# Crystals of space group I-4m2: effective hole mass, volume per atom, density and band gap

Here are 7 crystals of space group I-4m2, each with its effective hole mass, volume per atom, density and band gap. None of these numbers is measured. They come from r2SCAN calculations that I ran in GPAW.

```
crystal     hole mass (mₑ)  volume per atom (Å³)  density (g/cm³)  band gap (eV)
In3As2P              0.071                 27.49              5.3          0.375
Al2InSbAs2           0.180                 26.78              4.6          1.137
AlGa2As2P            0.204                 22.11              4.3          1.810
Ga2CuAsS2            0.243                 20.16              4.7          0.366
Al2GaAs2P            0.252                 22.11              3.8          1.765
Zn2CdS3              0.399                 21.25              4.4          2.127
ZrBN2Cl              1.136                 13.71              4.0          2.977
```

The effective hole mass and the band gap largely move in step: the larger the one, the larger the other, as a rule. The rule does not hold for Ga2CuAsS2 compared with Al2InSbAs2. Its effective hole mass is larger (0.243 mₑ versus 0.180 mₑ), but its band gap is smaller (0.366 eV versus 1.137 eV). The largest band gap in the table belongs to ZrBN2Cl, at 2.977 eV, and the smallest to Ga2CuAsS2, at 0.366 eV.